**Density, volume per atom and band gap of crystals of space group Pn-3m**

Below are the density, volume per atom and band gap of 11 crystals of space group Pn-3m. The calculations used PBE+D3 as implemented in CP2K 2026.2. Unlike the other columns, the mean atomic mass is fixed by the formula alone.

```
crystal  density (g/cm³)  volume per atom (Å³)  band gap (eV)  mean atomic mass (u)
Hg3As2               9.1                  27.6           0.00                 150.3
Hg3P2                8.8                  24.9           0.00                 132.7
Cd3As2               6.2                  26.2           0.00                  97.4
Cu2O                 6.0                  13.2           0.41                  47.7
Zn3As2               5.6                  20.4           0.00                  69.2
Cd3P2                5.5                  24.0           0.00                  79.8
Ag2Se                5.4                  30.2           1.36                  98.2
Ag2S                 5.2                  26.3           1.52                  82.6
Zn3P2                4.8                  18.0           0.00                  51.6
Mg3As2               3.1                  23.7           0.35                  44.6
Mg3P2                2.1                  21.7           1.07                  27.0
```

The volume per atom ranges from 13.2 Å³ for Cu2O to 30.2 Å³ for Ag2Se. Compared pair by pair, the crystal whose mean atomic mass is higher usually has the larger volume per atom too. Hg3P2 and Ag2S go against this tendency. Hg3P2 has the higher mean atomic mass (132.7 u against 82.6 u), yet its volume per atom is smaller: 24.9 Å³ against 26.3 Å³. Cu2O is another exception: it has the higher mean atomic mass (47.7 u against 27.0 u for Mg3P2), yet its volume per atom is smaller (13.2 Å³ against 21.7 Å³). Down the group, the volume per atom rises without a break: Zn3As2 20.4 Å³, Cd3As2 26.2 Å³, Hg3As2 27.6 Å³.